# Density, band gap and volume per atom of crystals that contain oxygen

The table lists density, band gap and volume per atom for 8 crystals that contain oxygen, calculated with HISS in the unnamed code. The column of mean atomic mass follows directly from each formula.

| crystal | structure | density (g/cm³) | mean atomic mass (u) | band gap (eV) | volume per atom (Å³) |
|---|---|---|---|---|---|
| HfO2 | P4_2/nmc | 10.7 | 70 | 7.1 | 10.934 |
| Ba3TiTa2O9 | P-3m1 | 8.1 | 64 | 0.0 | 13.222 |
| BaTi2PbO6 | Pmm2 | 7.1 | 54 | 3.7 | 12.514 |
| SnO2 | rutile | 7.1 | 50 | 4.4 | 11.763 |
| BaTiO3 | cubic perovskite | 6.2 | 47 | 4.0 | 12.447 |
| Ba2CaTi4PbO12 | Fmm2 | 6.1 | 45 | 4.2 | 12.261 |
| BaTiO3 | P4mm | 6.1 | 47 | 4.1 | 12.711 |
| BaCaTi2O6 | Pmm2 | 5.1 | 37 | 4.4 | 12.007 |

Ba3TiTa2O9 has the largest volume per atom in the table (13.222 Å³), HfO2 the smallest (10.934 Å³). Crystals with a larger band gap mostly have a smaller volume per atom. One exception: BaTiO3 (P4mm), with band gap 4.1 eV, has a volume per atom of 12.711 Å³, while BaTi2PbO6, with band gap 3.7 eV, has 12.514 Å³. So BaTiO3 (P4mm) has the larger band gap but its volume per atom is larger.